### Results for crystals with the cubic Laves structure: volume per atom and formation energy

Below you find the volume per atom and formation energy for 10 crystals with the cubic Laves structure. The numbers are calculated values. We used PBE in Quantum ESPRESSO 7.5.

```
crystal,volume per atom (Å³),formation energy (eV/atom)
LaIr2,19.3,-0.69
LaRh2,19.1,-0.67
HfCo2,13.6,-0.34
TaCo2,12.6,-0.20
KPb2,37.0,-0.16
NbZn2,15.1,-0.15
TaV2,15.1,-0.11
SrMg2,31.4,-0.10
V2W,14.2,-0.05
V2Mo,14.3,0.01
```

KPb2 has the largest volume per atom in the table, at 37.0 Å³. TaCo2 has the smallest volume per atom, at 12.6 Å³. Knowing the formation energy of a crystal in this table does not tell you much about its volume per atom. Keep in mind that PBE tends to give slightly too large volumes. That makes the densities slightly too low.